Change in volume per atom and distance to the site's neighbours for a set of point defects in crystals that contain arsenic

This table contains calculated values of change in volume per atom and distance to the site's neighbours for 14 point defects in crystals that contain arsenic. All calculations were done in VASP using PBEsol.

<table>
<tr><th>crystal</th><th>crystal structure</th><th>defect</th><th>change in volume (%)</th><th>mean distance to neighbours (Å)</th></tr>
<tr><td>GaIn3AsN3</td><td>Cm</td><td>16.7% S, +1% biaxial strain in the (11-20) plane</td><td>2.43</td><td>2.535</td></tr>
<tr><td>Ga2InAs2P</td><td>P3m1</td><td>12.5% Se</td><td>1.07</td><td>2.643</td></tr>
<tr><td>Al2Ga3SbAs4</td><td>R3m</td><td>25% Se</td><td>1.79</td><td>2.503</td></tr>
<tr><td>In4SbAs3</td><td>P-42m</td><td>16.7% Se, +3% biaxial strain in the (001) plane</td><td>1.21</td><td>2.782</td></tr>
<tr><td>FeAs2</td><td>Pnnm</td><td>Sn-doped, cell of 24 atoms</td><td>2.16</td><td>2.536</td></tr>
<tr><td>BAs</td><td>zinc blende</td><td>Se-doped, cell of 32 atoms</td><td>0.14</td><td>2.109</td></tr>
<tr><td>B3AsP2</td><td>Pmm2</td><td>Si-doped, cell of 24 atoms</td><td>3.90</td><td>2.216</td></tr>
<tr><td>In3Sb2As</td><td>P-3m1</td><td>P-doped, cell of 24 atoms</td><td>-0.79</td><td>2.766</td></tr>
<tr><td>Al5GaAs6</td><td>Pmm2</td><td>Sn-doped, cell of 24 atoms</td><td>2.24</td><td>2.607</td></tr>
<tr><td>Ga3SbAs2</td><td>Imm2</td><td>16.7% Fe</td><td>-2.82</td><td>2.400</td></tr>
<tr><td>GaInAsN</td><td>P3m1</td><td>P-doped, cell of 32 atoms</td><td>-0.76</td><td>2.427</td></tr>
<tr><td>AlInSbAs</td><td>Pmm2</td><td>25% Ge</td><td>0.12</td><td>2.544</td></tr>
<tr><td>GaIn3As2N2</td><td>P-4m2</td><td>25% Sn</td><td>3.05</td><td>2.699</td></tr>
<tr><td>InAs</td><td>zinc blende</td><td>6.25% Pb</td><td>1.42</td><td>2.774</td></tr>
</table>

A clear trend of the change in volume per atom with the distance to the site's neighbours is not found for these crystals.